Each row gives the calculated band gap, ionisation energy and electron affinity of one of 9 films with (010) faces (PBEsol+D3(BJ), GPAW 26.7.0). All structures had been relaxed with PBE first.

| crystal | crystal structure | film | band gap (eV) | ionisation energy (eV) | electron affinity (eV) |
|---|---|---|---|---|---|
| SnSiO4(010) | Cmmm | 13.0 Å | 1.4 | 7.3 | 6.0 |
| LiBC5(010) | Amm2 | 11.5 Å | 0.3 | 5.0 | 4.8 |
| LiInSe2(010) | Pna2_1 | 17.1 Å | 1.7 | 6.0 | 4.4 |
| Cd2HgTe2Se(010) | Imm2 | 9.2 Å | 0.9 | 5.3 | 4.4 |
| Al2InAs3(010) | Imm2 | 12.4 Å | 0.8 | 5.2 | 4.3 |
| AlGa2As3(010) | Imm2 | 12.2 Å | 0.9 | 5.1 | 4.2 |
| Ge2Sn2C(010) | Cm | 3.9 Å | 0.6 | 4.5 | 3.9 |
| Al2CO(010) | Ima2 | 7.8 Å | 0.5 | 4.2 | 3.7 |
| AlIn2As2P(010) | Cm | 4.2 Å | 1.8 | 5.3 | 3.5 |

The band gap mostly rises with the ionisation energy: a higher ionisation energy tends to come with a larger band gap. The trend fails for SnSiO4(010) against AlIn2As2P(010). With the higher ionisation energy (7.3 eV against 5.3 eV), SnSiO4(010) has the smaller band gap (1.4 eV against 1.8 eV). The largest band gap belongs to AlIn2As2P(010) (1.8 eV), the smallest to LiBC5(010) (0.3 eV). Averaged over the 3 crystals that contain carbon, the band gap is 0.5 eV, against 1.2 eV for the remainder.